**Elastic constant C44 and Young's modulus computed for crystals of two elements**

For 10 crystals of two elements, the elastic constant C44 and Young's modulus given below were obtained from PBEsol calculations performed with Quantum ESPRESSO 7.5.

| crystal | structure | C44 (GPa) | Young's modulus (GPa) |
|---|---|---|---|
| MgCl2 | P6_3/mmc | 15.1 | 29.5 |
| HgTe | P3_121 | 18.8 | 39.1 |
| InS | rock salt | 16.3 | 42.1 |
| ZnO | wurtzite | 35.2 | 108.3 |
| AlCu3 | Fm-3m | 119.2 | 109.1 |
| Al2Ir | antifluorite | 45.5 | 116.4 |
| Ge3C | P3m1 | 50.1 | 121.8 |
| Cu2C | antifluorite | 50.9 | 199.2 |
| WSi2 | P6_222 | 146.7 | 389.5 |
| SiO2 | rutile | 239.5 | 508.1 |

Of all entries, SiO2 shows the highest Young's modulus, 508.1 GPa, and MgCl2 the lowest, 29.5 GPa. The data suggest that the elastic constant C44 is generally higher in crystals whose Young's modulus is higher. An exception is Ge3C: its Young's modulus (121.8 GPa) is higher than that of AlCu3 (109.1 GPa), yet its elastic constant C44 (50.1 GPa) is lower than that of AlCu3 (119.2 GPa).